# Crystals of three elements compared by shear modulus and entropy at 298 K

Listed here are 8 crystals of three elements together with their shear modulus and entropy at 298 K, each obtained from a PET-OMAD-S calculation in UPET.

| crystal | structure | shear modulus (GPa) | entropy at 298 K (J/(K·mol of atoms)) |
|---|---|---|---|
| ScZrN2 | P4/mmm | 168.0 | 15.94 |
| Co4Si3Ge | R3 | 108.7 | 22.45 |
| AlNiCu | Imm2 | 55.6 | 28.25 |
| Al2SbAs | P3m1 | 29.4 | 31.30 |
| GaAlAs2 | P3m1 | 35.6 | 31.33 |
| LaAlSi | I4_1md | 44.2 | 31.60 |
| BaFe2As2 | I4/mmm | 40.0 | 32.24 |
| MgZnSe2 | Cm | 18.4 | 35.75 |

Crystals with a higher entropy at 298 K tend to have a lower shear modulus, though the trend is not strict. Not every pair follows it, however. For LaAlSi the entropy at 298 K is 31.60 J/(K·mol of atoms) and for Al2SbAs it is 31.30 J/(K·mol of atoms), so LaAlSi has the higher entropy at 298 K, but its shear modulus of 44.2 GPa is higher than the 29.4 GPa found for Al2SbAs. Taking only the 3 crystals that contain arsenic, the shear modulus averages 35.0 GPa, whereas the others average 79.0 GPa. Of the crystals in the table, ScZrN2 has the highest shear modulus, at 168.0 GPa, and MgZnSe2 has the lowest, at 18.4 GPa.